# Young's modulus and lattice parameter b calculated for crystals of space group P2/m that contain sulfur

Using SevenNet, we computed the Young's modulus and lattice parameter b of 8 crystals of space group P2/m that contain sulfur at the SevenNet-l3i5 level. The results are listed in the table.

```
crystal	Young's modulus (GPa)	b (Å)
ZnHgPb6S8	36.74	4.293
LiScNbS4	56.26	3.565
Sn6Se5S	56.45	4.260
CsLuSeS	56.96	4.114
MgSnPb4S6	65.46	4.130
Ge6Se5S	82.22	3.996
FeRuS4	171.09	3.493
ReMoC2S2	192.94	3.019
```

A larger lattice parameter b is, for most of the crystals, accompanied by a lower Young's modulus. Comparing MgSnPb4S6 and LiScNbS4 shows a deviation from this behaviour, since MgSnPb4S6 combines a larger lattice parameter b (4.130 Å against 3.565 Å) with a Young's modulus that is higher (65.46 GPa against 56.26 GPa).